# The work function and mean nearest-neighbour distance of films with (110) faces

Listed below are 7 films with (110) faces together with their work function and mean nearest-neighbour distance, as calculated in VASP 6.6.1 at the PBEsol level.

```
crystal,crystal structure,film,work function (eV),mean nearest-neighbour distance (Å)
YScIn2N4(110),–,"9 Å, Y at the surface",3.36,2.2516
Al3Ga5In2N10(110),–,"10 Å, In at the surface",3.25,2.0418
GaInPt(110),half-Heusler,4.4 Å,4.21,2.5449
TiAuPt2(110),–,"8 Å, Ti at the surface",4.95,2.7002
TaFeSb(110),half-Heusler,8.3 Å,4.32,2.4496
TiNbSi4(110),F222,4.1 Å,4.19,2.4911
Al2Ni3Sn(110),–,"12 Å, Sn at the surface",4.26,2.4642
```

The mean nearest-neighbour distance and the work function tend to rise together: a larger mean nearest-neighbour distance mostly goes with a larger work function. Compare GaInPt(110) with TaFeSb(110). The mean nearest-neighbour distance is 2.5449 Å for GaInPt(110) and 2.4496 Å for TaFeSb(110), so GaInPt(110) has the larger mean nearest-neighbour distance, but its work function is smaller: 4.21 eV against 4.32 eV. Of the crystals listed, TiAuPt2(110) has the largest mean nearest-neighbour distance (2.7002 Å) and Al3Ga5In2N10(110) the smallest (2.0418 Å).